# A survey of band gaps in crystals that contain germanium

The table below lists the calculated band gaps of 13 crystals that contain germanium, obtained with HSEsol in the unnamed code. The crystal structures had been relaxed beforehand with PBEsol. The mean atomic mass is not a calculated result but follows directly from the chemical formula.

| crystal | structure | band gap (eV) | mean atomic mass (u) |
|---|---|---|---|
| Au2Ge | cubic Laves | 0.0 | 155.52 |
| GeSb2Te3Se | Imm2 | 0.0 | 111.13 |
| Ru2SiGe | P2_1 | 0.6 | 75.71 |
| GeSnSeS | R3m | 0.3 | 75.59 |
| GeSe4C | C2/m | 0.7 | 66.75 |
| Si2Ge3Sn | Cmc2_1 | 0.7 | 65.46 |
| Co2SiGe | P2_1 | 0.0 | 54.65 |
| GeSnO4 | P2_1/m | 3.0 | 42.56 |
| SiGe2SnO8 | Cmm2 | 3.6 | 35.00 |
| SiGe2SnO8 | P1 | 4.8 | 35.00 |
| GeO2 | rutile | 3.5 | 34.88 |
| Sc2SiGeO7 | Cm | 6.5 | 27.51 |
| SiGeO4 | P2_1 | 6.0 | 27.45 |

On average, the band gap comes to 4.6 eV for the 6 crystals that contain oxygen and to 0.3 eV for the others. There is a general trend for the mean atomic mass to be lower where the band gap is larger. Still, there are departures from the trend, such as Ru2SiGe and Co2SiGe. Here Ru2SiGe has the larger band gap, at 0.6 eV against 0.0 eV, while its mean atomic mass is higher, at 75.71 u against 54.65 u.